### Band gap, Fermi velocity and density for a set of crystals that contain cadmium

For 8 crystals that contain cadmium, the band gap, Fermi velocity and density given here were calculated with r2SCAN, using GPAW 26.7.0.

<table>
<tr><th>crystal</th><th>band gap (eV)</th><th>mean Fermi velocity (×10⁵ m/s)</th><th>density (g/cm³)</th></tr>
<tr><td>Cd2Pb (antifluorite)</td><td>0.00</td><td>10.1</td><td>8.33</td></tr>
<tr><td>LiCd2Ge (F-43m)</td><td>0.00</td><td>10.0</td><td>6.52</td></tr>
<tr><td>CdAg2Au (Heusler)</td><td>0.00</td><td>14.0</td><td>12.07</td></tr>
<tr><td>CdCuSb (half-Heusler)</td><td>0.00</td><td>8.4</td><td>7.87</td></tr>
<tr><td>CdCu2 (I4/mmm)</td><td>0.00</td><td>11.5</td><td>9.27</td></tr>
<tr><td>ScCdAg2 (Heusler)</td><td>0.00</td><td>5.4</td><td>8.20</td></tr>
<tr><td>TiCd (R-3m)</td><td>0.00</td><td>3.0</td><td>7.12</td></tr>
<tr><td>CdAu (CsCl type)</td><td>0.00</td><td>15.8</td><td>13.62</td></tr>
</table>

Among these crystals, CdAu has the highest density, at 13.62 g/cm³, and LiCd2Ge the lowest, at 6.52 g/cm³. Where the Fermi velocity is higher, the density is mostly higher as well. For LiCd2Ge (Fermi velocity 10.0 ×10⁵ m/s, density 6.52 g/cm³) and ScCdAg2 (Fermi velocity 5.4 ×10⁵ m/s, density 8.20 g/cm³), the tendency fails: the higher Fermi velocity belongs to LiCd2Ge, yet its density is lower.